### Crystals of space group Fdd2 and their mean nearest-neighbour distance, density and Young's modulus

We calculated the mean nearest-neighbour distance, density and Young's modulus of 8 crystals of space group Fdd2 with PET-MAD-S 1.6 in UPET 0.3.1. The results are collected in the table below.

\begin{tabular}{lrrr}
\hline
crystal & mean nearest-neighbour distance (Å) & density (g/cm³) & Young's modulus (GPa) \\
\hline
ZrP2S6 & 2.083 & 2.3 & 12 \\
HfP2S6 & 2.081 & 2.9 & 16 \\
SrSbBr & 3.039 & 4.5 & 21 \\
In2TeS & 2.626 & 5.5 & 38 \\
MoSiGe & 2.593 & 7.7 & 304 \\
HfSiGe & 2.673 & 9.2 & 201 \\
TiWSn4 & 2.824 & 9.2 & 122 \\
ZrHfN2 & 2.262 & 10.5 & 412 \\
\hline
\end{tabular}

In general, the Young's modulus is higher where the density is higher, although there are exceptions. Compare TiWSn4 and MoSiGe. TiWSn4 has the higher density, 9.2 g/cm³ against 7.7 g/cm³. Its Young's modulus, however, is lower: 122 GPa against 304 GPa.